For 10 crystals of space group R-3m, the density of states near the Fermi level and Fermi velocity were calculated with LDA (VWN) using FLEUR MaX-R8.1 and are given below. Before the calculations, each crystal structure was relaxed with PBEsol. The column of mean atomic mass is derived from the formula alone.

```json
[
  {"crystal": "FeCo", "DOS within 0.2 eV of the Fermi level (states/eV per atom)": 1.800, "mean atomic mass (u)": 57.39, "mean Fermi velocity (×10⁵ m/s)": 2.504},
  {"crystal": "LuY", "DOS within 0.2 eV of the Fermi level (states/eV per atom)": 1.379, "mean atomic mass (u)": 131.94, "mean Fermi velocity (×10⁵ m/s)": 3.389},
  {"crystal": "Co3Pd", "DOS within 0.2 eV of the Fermi level (states/eV per atom)": 1.136, "mean atomic mass (u)": 70.80, "mean Fermi velocity (×10⁵ m/s)": 2.970},
  {"crystal": "FeCoNi2", "DOS within 0.2 eV of the Fermi level (states/eV per atom)": 1.128, "mean atomic mass (u)": 58.04, "mean Fermi velocity (×10⁵ m/s)": 2.915},
  {"crystal": "Y2C", "DOS within 0.2 eV of the Fermi level (states/eV per atom)": 0.945, "mean atomic mass (u)": 63.27, "mean Fermi velocity (×10⁵ m/s)": 2.301},
  {"crystal": "NbCu", "DOS within 0.2 eV of the Fermi level (states/eV per atom)": 0.855, "mean atomic mass (u)": 78.23, "mean Fermi velocity (×10⁵ m/s)": 5.343},
  {"crystal": "La2C", "DOS within 0.2 eV of the Fermi level (states/eV per atom)": 0.707, "mean atomic mass (u)": 96.61, "mean Fermi velocity (×10⁵ m/s)": 3.991},
  {"crystal": "NiHgO2", "DOS within 0.2 eV of the Fermi level (states/eV per atom)": 0.495, "mean atomic mass (u)": 72.82, "mean Fermi velocity (×10⁵ m/s)": 3.065},
  {"crystal": "Zn2SeS", "DOS within 0.2 eV of the Fermi level (states/eV per atom)": 0.246, "mean atomic mass (u)": 60.45, "mean Fermi velocity (×10⁵ m/s)": 4.181},
  {"crystal": "AgBiTe2", "DOS within 0.2 eV of the Fermi level (states/eV per atom)": 0.196, "mean atomic mass (u)": 143.01, "mean Fermi velocity (×10⁵ m/s)": 5.897}
]
```

A higher density of states near the Fermi level mostly goes with a lower Fermi velocity. Compared with Y2C, LuY has a higher density of states near the Fermi level, 1.379 states/eV per atom against 0.945 states/eV per atom, and nevertheless a higher Fermi velocity, 3.389 ×10⁵ m/s against 2.301 ×10⁵ m/s. NbCu and NiHgO2 break the trend as well: the density of states near the Fermi level of NbCu is higher (0.855 states/eV per atom against 0.495 states/eV per atom), while its Fermi velocity is higher (5.343 ×10⁵ m/s against 3.065 ×10⁵ m/s). With 1.800 states/eV per atom, FeCo shows the highest density of states near the Fermi level. AgBiTe2 shows the lowest, with 0.196 states/eV per atom.